In the table, 12 crystals that contain indium are listed together with their density, formation energy and mean nearest-neighbour distance, obtained from r2SCAN calculations performed in VASP. Mean atomic masses were derived from the formulas and are not outputs of the calculations.

```
crystal,density (g/cm³),formation energy (eV/atom),mean atomic mass (u),mean nearest-neighbour distance (Å)
ZnIn2S4 (Aem2),4.2,-0.809,60,2.40
Al2Ga3InAs6 (P3m1),4.8,-0.476,69,2.47
Sc3AlIn2N6 (Pmm2),5.8,-1.226,40,2.21
InB4Sb5 (R3m),5.9,0.357,77,2.33
Ga5InAs2N4 (P3m1),6.0,-0.261,56,2.05
In2Sn (antifluorite),6.3,0.053,116,3.11
VInO3 (R3c),6.3,-2.216,43,2.02
InAgSe2 (I4/mcm),6.6,-0.338,95,2.76
GaIn3Tl4Se8 (P-42m),6.8,-0.672,116,2.76
MgInAg2 (Heusler),7.9,-0.162,89,2.90
In4Ni3Sn (P4mm),8.6,-0.057,94,2.76
Nb3In (Pm-3n),8.7,-0.048,98,2.73
```

When the crystals are compared in pairs, the one with the larger mean nearest-neighbour distance usually also has the higher mean atomic mass. This does not hold for MgInAg2 compared with Nb3In. With a larger mean nearest-neighbour distance, 2.90 Å versus 2.73 Å, MgInAg2 nonetheless has a lower mean atomic mass, 89 u versus 98 u. The smallest mean nearest-neighbour distance was calculated for VInO3, 2.02 Å, whereas In2Sn reaches the largest mean nearest-neighbour distance in the set, 3.11 Å.